The table below lists the density, volume per atom and lattice parameter c of 6 crystals of space group P6_3/m. All values were calculated with PBEsol in ABINIT.

| crystal | density (g/cm³) | volume per atom (Å³) | c (Å) |
|---|---|---|---|
| Si3N4 | 3.18 | 10.452 | 2.909 |
| InH3O3 | 4.29 | 9.177 | 3.067 |
| Ge3N4 | 5.25 | 12.378 | 3.084 |
| Sn3N4 | 5.86 | 16.695 | 3.443 |
| YH3O3 | 3.96 | 8.380 | 3.489 |
| LaH3O3 | 4.58 | 9.843 | 3.786 |

The largest volume per atom in the table belongs to Sn3N4 (16.695 Å³), and the smallest to YH3O3 (8.380 Å³). In this table, a higher density mostly goes along with a larger volume per atom. Si3N4 and InH3O3 are one counterexample. The density of InH3O3 (4.29 g/cm³) is higher than that of Si3N4 (3.18 g/cm³), but the volume per atom of InH3O3 (9.177 Å³) is smaller than that of Si3N4 (10.452 Å³). To obtain the density, the workflow divides the mean atomic mass in u by the volume per atom in Å³ and multiplies the result by 1.6605, which converts it to g/cm³.